### Change in volume per atom and distance to the site's neighbours across a set of point defects in crystals that contain gallium

Below are change in volume per atom and distance to the site's neighbours for 8 point defects in crystals that contain gallium. Every value is a calculated result. The calculations used PET-OMat-S+D3(BJ) and were run in UPET 0.3.1.

| crystal | crystal structure | defect | change in volume (%) | mean distance to neighbours (Å) |
|---|---|---|---|---|
| Ga3AlN4 | Cmmm | 25% C | 2.64 | 2.1174 |
| GaIn5N6 | P3m1 | 16.7% O | 1.74 | 2.2153 |
| GaIn7As8 | Pm | 14.3% Sn | 1.17 | 2.6641 |
| Al2GaInP4 | Pm | Pb-doped, cell of 32 atoms | 0.53 | 2.5829 |
| GaInSe2 | P6_3mc | 6.25% Br, −1.5% biaxial strain in the (0001) plane | 0.46 | 2.6797 |
| GaInAs2 | P-4m2 | 25% Ge | −0.16 | 2.5574 |
| Ga4TeSe2S | P3m1 | P-doped, cell of 32 atoms | −0.57 | 2.3633 |
| GaAs | wurtzite | 12.5% C | −7.57 | 2.0477 |

The distance to the site's neighbours ranges from 2.0477 Å for GaAs with 12.5% C to 2.6797 Å for GaInSe2 with 6.25% Br. Knowing the distance to the site's neighbours of a crystal in this table says little about its change in volume per atom. Consider the 5 crystals that contain indium. Their distance to the site's neighbours averages 2.5399 Å. The remaining crystals average 2.1761 Å.